Computed maximum shift of a host atom and defect formation energy for point defects in crystals that contain ruthenium

We calculated the maximum shift of a host atom and defect formation energy of 10 point defects in crystals that contain ruthenium with PET-OMat-S as implemented in UPET, and the table that follows reports the values obtained.

```
crystal      crystal structure                                              defect  max. shift of a host atom (Å)  defect formation energy (eV)
Al6CoNi3Ru2               Cmmm                    C interstitial, cell of 37 atoms                           0.34                         2.551
HgRu2Si                 P4/mmm                 Ru-on-Si antisite, cell of 32 atoms                           0.10                         2.507
TiNbRu2O8                 Cmm2          Ru vacancy (site 2 of 2), cell of 23 atoms                           0.33                         2.390
NiRuSi                      Pm          Ni vacancy (site 3 of 4), cell of 23 atoms                           0.23                         1.312
TiNbAl2Ru4                R-3m                 Nb-on-Al antisite, cell of 32 atoms                           0.07                         0.563
TaRuWMo                  F-43m                 Ru-on-Mo antisite, cell of 32 atoms                           0.11                         0.340
Pt2Ru                     Immm                 Pt-on-Ru antisite, cell of 27 atoms                           0.08                         0.003
CoRuMo2                 P4/mmm                 Ru-on-Mo antisite, cell of 32 atoms                           0.04                        −0.039
Al4NiRhRu2                R-3m                 Rh-on-Ru antisite, cell of 32 atoms                           0.03                        −0.686
Ta6NbCu2Ru5                 Pm  Ru-on-Cu antisite (13-fold site), cell of 28 atoms                           0.05                        −0.950
```

The calculated defect formation energy reaches its largest value for the C interstitial in Al6CoNi3Ru2, namely 2.551 eV, and its smallest for the Ru-on-Cu antisite in Ta6NbCu2Ru5, namely −0.950 eV. On the whole, the maximum shift of a host atom is larger where the defect formation energy is higher, even if not every pair of crystals follows this pattern. One pair that departs from this trend is the Ru-on-Si antisite in HgRu2Si and the Ni vacancy in NiRuSi. Although the defect formation energy of the Ru-on-Si antisite in HgRu2Si is higher (2.507 eV compared with 1.312 eV), its maximum shift of a host atom of 0.10 Å is smaller than the 0.23 Å found for the Ni vacancy in NiRuSi.

Each defect is taken as neutral, and its energy is counted for atoms exchanged with the pure elements.